Minimum direct gaps of crystals of two elements

We calculated the minimum direct gaps of 10 crystals of two elements with MVS, running the calculations in VASP 6.6.1. The table gathers the results. The structures used here were relaxed beforehand with r2SCAN+rVV10, another method. One column needs no calculation at all: the mean atomic mass comes straight from the formula.

```
crystal	minimum direct gap (eV)	mean atomic mass (u)
WTe2 (P6_3/mmc)	1.12	146
PbS2 (P6_3mc)	1.14	90
MoO3 (Cmcm)	1.34	36
PtS2 (P6_3mc)	1.62	86
WSe2 (P6_3/mmc)	1.62	114
GeH4 (C2/c)	1.75	15
WS2 (P6_3/mmc)	1.92	83
ZrS2 (P6_3mc)	2.01	52
MoO3 (P2_1/m)	3.25	36
GeH4 (P2_12_12_1)	7.10	15
```

The largest minimum direct gap belongs to GeH4 (P2_12_12_1) (7.10 eV), the smallest to WTe2 (1.12 eV). A crystal with a higher mean atomic mass will, more often than not, have a smaller minimum direct gap. WS2 and MoO3 (Cmcm) run against this tendency. WS2 has the higher mean atomic mass of the two (83 u and 36 u), while its minimum direct gap is larger (1.92 eV and 1.34 eV).